Films that contain calcium: electron affinity, band gap and ionisation energy

The table below lists the electron affinity, band gap and ionisation energy of 9 films that contain calcium. All values were calculated with r2SCAN using VASP 6.6.1. The crystal structures were relaxed beforehand with PBEsol, a different method from the one used for these values.

```
crystal         crystal structure                    film  electron affinity (eV)  band gap (eV)  ionisation energy (eV)
CaF2(111)                fluorite                   6.2 Å                    0.94          7.530                    8.47
Rb2CaH4(001)                    –  15 Å, H at the surface                    0.54          3.691                    4.23
CaMgO4(001)                P2_1/c                  10.3 Å                    1.12          3.684                    4.80
Ca2OsH6(111)                Fm-3m                  12.4 Å                    0.79          3.129                    3.92
SrCa4S5(11-20)               R-3m                   8.1 Å                    1.88          2.733                    4.61
CaMg2Sb2(0001)              P-3m1                  14.9 Å                    2.49          1.527                    4.02
Ca2CuO3(010)                 Immm                   7.6 Å                    3.38          0.784                    4.16
CaCdTe2(110)                    –  9 Å, Cd at the surface                    5.17          0.401                    5.57
Ca2N(11-20)                  R-3m                   7.1 Å                    2.07          0.148                    2.22
```

The electron affinity and the band gap tend to move in opposite directions: where the electron affinity is larger, the band gap is mostly smaller. An exception is Ca2CuO3(010). Its electron affinity (3.38 eV) is larger than that of Ca2N(11-20) (2.07 eV), while its band gap (0.784 eV) is larger than that of Ca2N(11-20) (0.148 eV).